### Transverse speed of sound, longitudinal speed of sound, formation energy and Poisson's ratio of crystals of space group C2/m

The transverse speed of sound, longitudinal speed of sound, formation energy and Poisson's ratio shown below were computed for 8 crystals of space group C2/m using PET-OMat-S in UPET. Calculations of this kind do not show whether all of these crystals can be made, and some of them exist only on paper.

```
crystal    transverse speed of sound (km/s)  longitudinal speed of sound (km/s)  formation energy (eV/atom)  Poisson's ratio
ZrTa4C5                                3.83                                6.54                       -0.72            0.238
Zr2TaMoC4                              4.48                                7.53                       -0.65            0.226
Sc2AlInN4                              4.56                                7.98                       -1.13            0.257
YSc5N6                                 5.57                                9.05                       -1.91            0.195
AlAuC2N4                               2.99                                5.39                       -0.17            0.277
Nb4AlN5                                4.07                                7.53                       -0.99            0.294
ScBiN2                                 3.25                                5.51                       -0.49            0.233
Nb4C3N2                                3.87                                6.57                       -0.43            0.236
```

- At one end of the range stands AlAuC2N4, with a formation energy of -0.17 eV/atom, and at the other YSc5N6, with -1.91 eV/atom.
- On the whole, the formation energy is lower where the longitudinal speed of sound is higher, although the trend is not strict.
- Not every pair follows this pattern. Although Zr2TaMoC4 has a higher longitudinal speed of sound than ZrTa4C5, 7.53 km/s versus 6.54 km/s, its formation energy of -0.65 eV/atom is higher than that of ZrTa4C5, which is -0.72 eV/atom.
- If we separate the 4 crystals that contain carbon from the rest, their mean formation energy is -0.49 eV/atom, against -1.13 eV/atom for the others.